**Change in volume per atom and distance to the site's neighbours for a set of point defects in crystals that contain oxygen**

For each of 15 point defects in crystals that contain oxygen, the table shows the change in volume per atom and distance to the site's neighbours. These figures were computed with PET-OMat-S, using UPET.

| crystal | crystal structure | defect | change in volume (%) | mean distance to neighbours (Å) |
|---|---|---|---|---|
| GeO2 | P3_121 | Ni-doped, cell of 27 atoms | 0.32 | 1.817 |
| Zn3CdO4 | P3m1 | 4.17% Al | -0.50 | 1.829 |
| CrBO3 | R-3c | 8.33% Cl | 10.05 | 1.840 |
| HfO2 | P4_2/nmc | V-doped, cell of 48 atoms | 0.24 | 1.865 |
| CoPtO2 | R-3m | 25% N | -0.42 | 1.906 |
| MgZnO2 | P3m1 | N-doped, cell of 48 atoms | 0.35 | 2.002 |
| SiO2 | P4_12_12 | 25% Sb | 9.76 | 2.004 |
| Ta2O5 | Cmmm | Fe-doped, cell of 28 atoms | -0.16 | 2.032 |
| Ba3ZrHf2O9 | P4/mmm | Nb-doped, cell of 30 atoms | -0.58 | 2.067 |
| BaSnO3 | cubic perovskite | Ni-doped, cell of 35 atoms | -0.32 | 2.110 |
| ZrO2 | P4_2/nmc | Bi-doped, cell of 24 atoms | 2.82 | 2.233 |
| ZnSnO3 | R32 | 25% Ag | 3.08 | 2.235 |
| AlInO3 | R32 | Zn-doped, cell of 40 atoms | -0.65 | 2.267 |
| TiSi2O6 | C2 | 4.17% P | 1.79 | 2.314 |
| LuYO3 | P-3m1 | Ca-doped, cell of 30 atoms | 1.71 | 2.469 |

Between the distance to the site's neighbours and the change in volume per atom, this table shows no clear connection. The distance to the site's neighbours of CrBO3 with 8.33% Cl is 1.840 Å, close to the 1.865 Å of V-doped HfO2. The change in volume per atom, however, is 10.05 % for CrBO3 with 8.33% Cl and 0.24 % for V-doped HfO2.